# Calculated net spin moments per atom of crystals that contain manganese

Here we summarize LDA calculations in FLEUR MaX-R8.1 of the net spin moments per atom for 9 crystals that contain manganese. We took the structures as relaxed with PBEsol and did not relax them again. Note that the mean atomic mass comes from the formula alone, not from the calculations.

```
crystal     structure  net moment per atom (μB)  mean atomic mass (u)
MnNiPdPt         Pmmm                      1.05                103.78
Mn2CoNiSi2      P-3m1                      0.70                 47.28
Sc2MnS3          Immm                      0.67                 40.17
MnP              Pnma                      0.49                 42.96
Rb2MnF6         Fm-3m                      0.33                 37.76
Mn3Ga           P-6m2                      0.25                 58.63
MnZnS2             Cm                      0.00                 46.11
NaMnAs         P4/nmm                      0.00                 50.95
Mn3Pt           P-4m2                      0.00                 89.97
```

Sorting the crystals by net spin moment per atom does not put them in any recognizable order of mean atomic mass.